**Results for crystals that contain boron: density of states near the Fermi level and mean nearest-neighbour distance**

Calculations with rev-vdW-DF2, carried out in VASP 6.6.1, gave the density of states near the Fermi level and mean nearest-neighbour distance of 10 crystals that contain boron shown in the table.

| crystal | DOS within 0.2 eV of the Fermi level (states/eV per atom) | mean nearest-neighbour distance (Å) |
|---|---|---|
| Al2B2AsN3 (P3m1) | 0.08 | 1.762 |
| InB2SbN2 (P3m1) | 0.13 | 1.883 |
| GaB2PN2 (P3m1) | 0.13 | 1.733 |
| YAl2BN4 (P3m1) | 0.15 | 2.042 |
| AlGaB2N4 (P3m1) | 0.17 | 1.691 |
| ScB3N4 (Pmm2) | 0.18 | 1.523 |
| InAgB2C2 (P-3m1) | 0.18 | 2.009 |
| ScB3N4 (Imm2) | 0.21 | 1.525 |
| AlBSbN (Pmm2) | 0.24 | 1.775 |
| InBSbN (Pmm2) | 0.34 | 1.859 |

The data gave no indication that the density of states near the Fermi level and the mean nearest-neighbour distance were related. The largest mean nearest-neighbour distance in the set belonged to YAl2BN4, at 2.042 Å, while ScB3N4 (Pmm2) had the smallest mean nearest-neighbour distance, at 1.523 Å.